## Layer spacing and mean nearest-neighbour distance of sheets that contain gallium

This table holds layer spacing and mean nearest-neighbour distance for 8 sheets that contain gallium, each obtained from PET-MAD-S 1.6+D3(BJ) calculations run in UPET.

| crystal | form | layer spacing (Å) | mean nearest-neighbour distance (Å) |
|---|---|---|---|
| AlGaCl6 | 2 layers | 5.830 | 2.3312 |
| Ga2Se5 | 2 layers | 6.245 | 2.4173 |
| Ga2SeS | 3 layers | 7.858 | 2.3944 |
| GaInS2 | 3 layers | 7.936 | 2.4327 |
| AlGa2InS6 | 2 layers | 8.271 | 2.2965 |
| GaTlTeSe | 4 layers | 8.272 | 2.6622 |
| Ga2In2TeSe3 | 2 layers | 8.412 | 2.5337 |
| GaIn3Te4 | 2 layers | 8.720 | 2.7282 |

The mean nearest-neighbour distance ranges from 2.2965 Å for AlGa2InS6 to 2.7282 Å for GaIn3Te4. Crystals with a larger mean nearest-neighbour distance mostly have a larger layer spacing as well. The trend breaks for Ga2Se5 and AlGa2InS6. Although the mean nearest-neighbour distance of Ga2Se5 is larger, at 2.4173 Å against 2.2965 Å, its layer spacing of 6.245 Å is smaller than the 8.271 Å of AlGa2InS6.